Calculated with PET-OMat-S in UPET, the Debye temperature and Poisson's ratio of 7 crystals that contain nitrogen are collected in the table below.

| crystal | structure | elastic Debye temperature (K) | Poisson's ratio |
|---|---|---|---|
| TaWCN | P3m1 | 547 | 0.2553 |
| Hf3C2N | I4/mmm | 531 | 0.2054 |
| Ta3NbN4 | C2/m | 549 | 0.2792 |
| YSc3In4N8 | P3m1 | 378 | 0.3430 |
| Hf3MoN4 | Pmn2_1 | 540 | 0.2384 |
| TiMoN2 | R-3m | 567 | 0.3623 |
| ZrTaNbN3 | P3m1 | 440 | 0.3609 |

The highest Poisson's ratio in the table belongs to TiMoN2 (0.3623), the lowest to Hf3C2N (0.2054). For this set of crystals, Debye temperature and Poisson's ratio vary without any clear connection.